### Single layers: mean nearest-neighbour distance and band gap

For 10 single layers, the mean nearest-neighbour distance and band gap were calculated with r2SCAN using VASP. The results are collected in the following table.

```
crystal     mean nearest-neighbour distance (Å)  band gap (eV)
WMoTe2Se2                                2.6008          1.364
GeBi2S4                                  2.6981          0.191
ZrHfS6                                   2.3293          1.483
GaInGeTe4                                2.8511          0.000
ZrHfTaS6                                 2.5004          0.000
W3MoSeS7                                 2.4163          1.785
Zr4Te3SeS4                               2.6614          0.000
W4Se7S                                   2.4869          1.673
Mo3Te3Se2S                               2.5469          1.286
ZrHfSn2Te8                               2.9010          0.000
```

The crystals ZrHfTaS6 and W4Se7S have nearly the same mean nearest-neighbour distance (2.5004 Å and 2.4869 Å) but clearly different values of band gap (0.000 eV and 1.673 eV). Crystals with a larger mean nearest-neighbour distance tend to have a smaller band gap, although the relation is not strict. A counterexample is provided by GeBi2S4 and ZrHfTaS6. The former has the larger mean nearest-neighbour distance, 2.6981 Å as opposed to 2.5004 Å, but the larger band gap, 0.191 eV as opposed to 0.000 eV. For the rest of the table the mean band gap is 0.423 eV, whereas for the 3 crystals that contain tungsten it is 1.607 eV.